Each row gives one of 11 crystals of space group P321 that contain oxygen, with the volume per atom and formation energy calculated with PBE+U in VASP.

```
crystal       volume per atom (Å³)  formation energy (eV/atom)
TlFeSe2O8                     17.3                      -1.250
Lu3VAl5O14                    11.2                      -3.495
NbCrSbO6                      12.4                      -2.335
Ca3Fe2Ge4O14                  12.7                      -2.386
MnSb2O6                       12.3                      -1.974
Nd3HfFe5O14                   13.5                      -2.678
Fe2Ge4Pb3O14                  13.9                      -1.858
CrTlS2O8                      15.9                      -1.912
Mn3Al2Ge4O14                  11.6                      -2.300
ScCrWO6                       11.5                      -2.723
La3Cr5SnO14                   13.8                      -2.632
```

Of the crystals listed, TlFeSe2O8 has the highest formation energy, at -1.250 eV/atom, and Lu3VAl5O14 the lowest, at -3.495 eV/atom. The formation energy and the volume per atom mostly rise together across the table. MnSb2O6 has a higher formation energy than La3Cr5SnO14 (-1.974 eV/atom against -2.632 eV/atom). Its volume per atom, at 12.3 Å³, is nevertheless smaller than the 13.8 Å³ of La3Cr5SnO14.